This table lists c-axis Drude plasma energy, formation energy, lattice parameter a and c-axis product of resistivity and mean free path for 12 crystals of space group P-3m1 that contain carbon, all calculated with r2SCAN in the unnamed plane-wave code.

```
crystal   c-axis Drude plasma energy (eV)  formation energy (eV/atom)  a (Å)  c-axis product of resistivity and mean free path (×10⁻¹⁶ Ω m²)
VMoC2                                 4.8                      -0.155  2.906                                                             7.6
VWC2                                  5.0                      -0.145  2.911                                                             8.0
Ti3C2                                 2.3                      -0.903  3.088                                                            28.6
Nb2VC3                                5.6                      -0.620  3.107                                                             8.9
HfW2C3                                5.5                      -0.268  3.136                                                             9.7
Ta2NbC3                               7.5                      -0.729  3.159                                                             8.0
ZrTi2C3                               3.8                      -0.991  3.162                                                            23.1
HfNb2C3                               4.8                      -0.860  3.207                                                            15.1
Zr2VC3                                4.0                      -0.808  3.210                                                            12.6
Zr2TaC2N                              4.6                      -1.310  3.245                                                            17.0
ZrHf2C3                               3.5                      -1.114  3.298                                                            29.0
Zr2HfC3                               3.3                      -1.089  3.315                                                            31.4
```

Zr2HfC3 has the largest c-axis product of resistivity and mean free path here, 31.4 ×10⁻¹⁶ Ω m². At the other end is VMoC2, with 7.6 ×10⁻¹⁶ Ω m². Formation energy and c-axis product of resistivity and mean free path mostly pull in opposite directions in this table. It doesn't hold for Ti3C2 compared with Zr2TaC2N. Its formation energy is higher (-0.903 eV/atom against -1.310 eV/atom), yet its c-axis product of resistivity and mean free path, at 28.6 ×10⁻¹⁶ Ω m², is larger than that of Zr2TaC2N, at 17.0 ×10⁻¹⁶ Ω m².